# Worked example with crystals that contain oxygen: band gap, mean nearest-neighbour distance and density

In this example, Quantum ESPRESSO 7.5 and PBEsol were used to calculate the band gap, mean nearest-neighbour distance and density for 11 crystals that contain oxygen, and the results are collected in the table below. The mean atomic mass in the table is not a calculated result. It follows directly from the chemical formula.

| crystal | mean atomic mass (u) | band gap (eV) | mean nearest-neighbour distance (Å) | density (g/cm³) |
|---|---|---|---|---|
| Cu2PbO2 (C2/c) | 73 | 0.461 | 1.93 | 8.4 |
| VGaO3 (R-3) | 34 | 0.000 | 1.93 | 5.7 |
| Ba2HgB2O6 (R-3m) | 54 | 1.568 | 1.73 | 6.4 |
| Ba2ZnB2O6 (R-3m) | 42 | 3.695 | 1.70 | 5.6 |
| MgCuO2 (P-6m2) | 30 | 0.000 | 2.02 | 4.6 |
| La2TeSO (I-4m2) | 91 | 1.576 | 2.80 | 5.9 |
| VGaPb2O6 (P4/mmm) | 63 | 0.000 | 2.04 | 9.0 |
| Ba3ZrRu2O9 (P6_3/mmc) | 57 | 0.000 | 2.17 | 6.9 |
| CaHfAl2O6 (Imm2) | 37 | 4.220 | 1.94 | 6.2 |
| Cu2SO (P-4m2) | 44 | 0.000 | 2.03 | 5.4 |
| LaVO3 (R-3c) | 48 | 0.000 | 2.06 | 6.8 |

As a general pattern, the mean atomic mass tends to be higher where the density is higher. Some crystals may not follow it. Exceptions do occur, such as Ba3ZrRu2O9 compared with La2TeSO. With 6.9 g/cm³ against 5.9 g/cm³, Ba3ZrRu2O9 has the higher density, but its mean atomic mass (57 u) is lower than that of La2TeSO (91 u). Since density is mean atomic mass divided by volume per atom, heavier atoms can be outweighed by a larger volume. That is what happens for La2TeSO: its volume per atom is 25.5 Å³, against 13.6 Å³ for Ba3ZrRu2O9, so it ends up less dense despite its heavier atoms. The highest density belongs to VGaPb2O6, at 9.0 g/cm³. At the other end sits MgCuO2, whose density of 4.6 g/cm³ is the lowest in the table.

With PBEsol, calculated band gaps usually come out smaller than measured ones.